Calculated longitudinal speed of sound, Debye temperature and elastic constant C13, elemental crystals

For 11 elemental crystals, the longitudinal speed of sound, Debye temperature and elastic constant C13 were calculated with PBE in SIESTA and collected in the table below.

```
crystal        longitudinal speed of sound (km/s)  elastic Debye temperature (K)  C13 (GPa)
Au (I4/mmm)                                  3.10                         143.33     140.04
Te (P3_221)                                  3.15                         179.72      31.63
Li (hcp)                                     6.39                         424.33       4.04
C (I4/mmm)                                  16.93                        1996.17      52.89
Cd (hcp)                                     2.66                         104.75      44.60
Na (hcp)                                     3.67                         197.09       4.40
Ti (P6/mmm)                                  6.64                         477.92      55.38
Ir (fcc)                                     5.32                         415.97     249.97
Te (P3_121)                                  3.58                         206.65      45.25
Mg (P6_3/mmc)                                5.97                         393.62      22.17
Al (P6_3/mmc)                                6.58                         443.31      54.34
```

Where the Debye temperature was higher, the longitudinal speed of sound was mostly higher too. Not every pair followed it. Ir had a higher Debye temperature than Mg (415.97 K against 393.62 K), but a longitudinal speed of sound of 5.32 km/s, which was lower than the 5.97 km/s of Mg. Of all entries, C had the highest longitudinal speed of sound, at 16.93 km/s, and Cd the lowest, at 2.66 km/s.